## Calculated density of states near the Fermi level, surface energy and work function for films that contain scandium

For 7 films that contain scandium, the table gives the density of states near the Fermi level, surface energy and work function as calculated in VASP at the LDA level.

```
crystal        crystal structure    film  DOS within 0.2 eV of the Fermi level (states/eV per atom)  surface energy (J/m²)  work function (eV)
Sc2VN3(10-10)              P-3m1  10.5 Å                                                       0.39                   2.86                3.16
YSc2N3(10-10)              P-3m1   5.6 Å                                                       0.46                   3.36                3.97
ScZr2C3(001)              I4/mmm   6.9 Å                                                       0.47                   1.95                4.70
Sc3CoC4(100)                Immm   6.8 Å                                                       0.72                   2.52                3.73
Sc2Ni2Sn(100)             P4/mbm   7.0 Å                                                       0.73                   1.78                3.72
SrMgScCd(110)               P4mm  10.4 Å                                                       0.94                   0.80                3.39
La3Sc(0001)             P6_3/mmc  14.2 Å                                                       1.96                   1.00                3.47
```

The density of states near the Fermi level ranges from 0.39 states/eV per atom for Sc2VN3(10-10) to 1.96 states/eV per atom for La3Sc(0001). The density of states near the Fermi level and the surface energy tend to move in opposite directions: a higher density of states near the Fermi level usually comes with a lower surface energy. YSc2N3(10-10) and Sc2VN3(10-10) run counter to this tendency. The density of states near the Fermi level of YSc2N3(10-10) (0.46 states/eV per atom) exceeds that of Sc2VN3(10-10) (0.39 states/eV per atom), whereas the surface energy of YSc2N3(10-10) (3.36 J/m²) is higher than that of Sc2VN3(10-10) (2.86 J/m²).